Distance to the site's neighbours, substitution energy and maximum gap near the Fermi level of gallium-doped crystals

This table collects calculated values for 18 gallium-doped crystals. The properties shown are distance to the site's neighbours, substitution energy and maximum gap near the Fermi level, and every value comes from PBEsol calculations in VASP 6.6.1.

```json
[
  {"crystal": "HfSnS4", "crystal structure": "Imma", "defect": "Ga-doped, cell of 24 atoms", "mean distance to neighbours (Å)": 2.50, "substitution energy (eV)": 0.55, "max. gap near the Fermi level (eV)": 0.3},
  {"crystal": "SiGe", "crystal structure": "zinc blende", "defect": "Ga-doped, cell of 32 atoms", "mean distance to neighbours (Å)": 2.42, "substitution energy (eV)": 0.13, "max. gap near the Fermi level (eV)": 0.4},
  {"crystal": "AlInP2", "crystal structure": "P-4m2", "defect": "Ga-doped, cell of 32 atoms", "mean distance to neighbours (Å)": 2.38, "substitution energy (eV)": 0.40, "max. gap near the Fermi level (eV)": 1.5},
  {"crystal": "AlP", "crystal structure": "zinc blende", "defect": "Ga-doped, cell of 32 atoms", "mean distance to neighbours (Å)": 2.36, "substitution energy (eV)": 0.36, "max. gap near the Fermi level (eV)": 1.5},
  {"crystal": "Sc3Al2N5", "crystal structure": "R-3m", "defect": "Ga-doped, cell of 40 atoms", "mean distance to neighbours (Å)": 2.14, "substitution energy (eV)": 2.27, "max. gap near the Fermi level (eV)": 0.4},
  {"crystal": "ZrSiC2", "crystal structure": "R3m", "defect": "Ga-doped, cell of 28 atoms", "mean distance to neighbours (Å)": 2.13, "substitution energy (eV)": 1.59, "max. gap near the Fermi level (eV)": 1.0},
  {"crystal": "NaSn2BiO6", "crystal structure": "R3", "defect": "Ga-doped, cell of 30 atoms", "mean distance to neighbours (Å)": 2.04, "substitution energy (eV)": 1.07, "max. gap near the Fermi level (eV)": 1.8},
  {"crystal": "SnSiO4", "crystal structure": "Cmmm", "defect": "Ga-doped, +2% biaxial strain in the (001) plane, cell of 24 atoms", "mean distance to neighbours (Å)": 2.01, "substitution energy (eV)": 0.68, "max. gap near the Fermi level (eV)": 2.1},
  {"crystal": "SiC", "crystal structure": "zinc blende", "defect": "Ga-doped, cell of 32 atoms", "mean distance to neighbours (Å)": 2.00, "substitution energy (eV)": 2.55, "max. gap near the Fermi level (eV)": 1.3},
  {"crystal": "Zn2GeSnO6", "crystal structure": "R3", "defect": "Ga-doped, cell of 40 atoms", "mean distance to neighbours (Å)": 1.99, "substitution energy (eV)": 1.27, "max. gap near the Fermi level (eV)": 1.5},
  {"crystal": "MgCuO2", "crystal structure": "P2_1/m", "defect": "Ga-doped, cell of 32 atoms", "mean distance to neighbours (Å)": 1.94, "substitution energy (eV)": -2.79, "max. gap near the Fermi level (eV)": 0.7},
  {"crystal": "MgZnO2", "crystal structure": "I-42d", "defect": "Ga-doped, +0.75% biaxial strain in the (001) plane, cell of 32 atoms", "mean distance to neighbours (Å)": 1.90, "substitution energy (eV)": 0.08, "max. gap near the Fermi level (eV)": 1.8},
  {"crystal": "Si3Ge3N8", "crystal structure": "P-6", "defect": "Ga-doped, cell of 28 atoms", "mean distance to neighbours (Å)": 1.88, "substitution energy (eV)": 0.93, "max. gap near the Fermi level (eV)": 3.2},
  {"crystal": "Si3N4", "crystal structure": "P6_3/m", "defect": "Ga-doped, cell of 28 atoms", "mean distance to neighbours (Å)": 1.87, "substitution energy (eV)": 3.55, "max. gap near the Fermi level (eV)": 4.1},
  {"crystal": "ZrHfGe2O8", "crystal structure": "I-4", "defect": "Ga-doped, cell of 24 atoms", "mean distance to neighbours (Å)": 1.86, "substitution energy (eV)": 1.62, "max. gap near the Fermi level (eV)": 4.0},
  {"crystal": "Si2SnO6", "crystal structure": "C2", "defect": "Ga-doped, cell of 36 atoms", "mean distance to neighbours (Å)": 1.83, "substitution energy (eV)": 1.16, "max. gap near the Fermi level (eV)": 3.3},
  {"crystal": "TiO2", "crystal structure": "Fd-3m", "defect": "Ga-doped, cell of 24 atoms", "mean distance to neighbours (Å)": 1.82, "substitution energy (eV)": 6.15, "max. gap near the Fermi level (eV)": 3.4},
  {"crystal": "SiO2", "crystal structure": "P3_121", "defect": "Ga-doped, cell of 27 atoms", "mean distance to neighbours (Å)": 1.81, "substitution energy (eV)": 5.76, "max. gap near the Fermi level (eV)": 5.2}
]
```

In this table, a larger maximum gap near the Fermi level mostly comes with a smaller distance to the site's neighbours. We should read this as a tendency, since not every pair of crystals follows it. One exception is given by Ga-doped AlInP2 and Ga-doped MgCuO2, with values of maximum gap near the Fermi level of 1.5 eV and 0.7 eV and values of distance to the site's neighbours of 2.38 Å and 1.94 Å. Here the crystal with the larger maximum gap near the Fermi level, Ga-doped AlInP2, has the larger distance to the site's neighbours. Likewise, Ga-doped NaSn2BiO6 and Ga-doped Zn2GeSnO6 do not fit the tendency. The maximum gap near the Fermi level of Ga-doped NaSn2BiO6 (1.8 eV) is larger than that of Ga-doped Zn2GeSnO6 (1.5 eV), while the distance to the site's neighbours of Ga-doped NaSn2BiO6 (2.04 Å) is larger than the distance to the site's neighbours of Ga-doped Zn2GeSnO6 (1.99 Å).